Below are 11 point defects in crystals that contain oxygen. Their maximum shift of a host atom, gap between filled and empty levels and outward shift of the neighbours come from calculations with r2SCAN in the unnamed code.

<table>
<tr><th>crystal</th><th>crystal structure</th><th>defect</th><th>max. shift of a host atom (Å)</th><th>gap between filled and empty levels (eV)</th><th>mean outward shift of neighbours (Å)</th></tr>
<tr><td>Y2Zr2O7</td><td>Fd-3m</td><td>Y vacancy, cell of 43 atoms</td><td>0.34</td><td>0.0</td><td>0.2</td></tr>
<tr><td>CaTi2PbO6</td><td>P4mm</td><td>Ca-on-Ti antisite (site 2 of 2), cell of 40 atoms</td><td>0.29</td><td>0.0</td><td>0.2</td></tr>
<tr><td>BaSrZrTiO6</td><td>F-43m</td><td>Sr vacancy, cell of 39 atoms</td><td>0.13</td><td>0.0</td><td>0.1</td></tr>
<tr><td>Sc2GaInO6</td><td>R3</td><td>In-on-Ga antisite, cell of 40 atoms</td><td>0.15</td><td>3.9</td><td>0.1</td></tr>
<tr><td>SrTiO3</td><td>I4/mcm</td><td>Sr vacancy, cell of 39 atoms</td><td>0.19</td><td>0.0</td><td>0.1</td></tr>
<tr><td>ThSeO</td><td>P4/nmm</td><td>O vacancy, cell of 23 atoms</td><td>0.05</td><td>0.7</td><td>0.0</td></tr>
<tr><td>ZrO2</td><td>P4_2/nmc</td><td>Zr vacancy, cell of 47 atoms</td><td>0.24</td><td>1.0</td><td>0.0</td></tr>
<tr><td>MgO</td><td>wurtzite</td><td>O vacancy, cell of 47 atoms</td><td>0.03</td><td>2.4</td><td>0.0</td></tr>
<tr><td>MgZnO2</td><td>R-3m</td><td>O vacancy, cell of 63 atoms</td><td>0.20</td><td>2.4</td><td>−0.1</td></tr>
<tr><td>GeSnO4</td><td>P2/c</td><td>O vacancy (next to 2 Ge and 1 Sn), cell of 23 atoms</td><td>0.52</td><td>2.0</td><td>−0.1</td></tr>
<tr><td>Na3LiAl4O8</td><td>C2</td><td>O vacancy (site 3 of 4), cell of 31 atoms</td><td>0.40</td><td>3.3</td><td>−0.2</td></tr>
</table>

The largest maximum shift of a host atom belongs to the O vacancy in GeSnO4, with 0.52 Å. The smallest maximum shift of a host atom belongs to the O vacancy in MgO, with 0.03 Å. There is no clear trend between maximum shift of a host atom and outward shift of the neighbours in this set of crystals.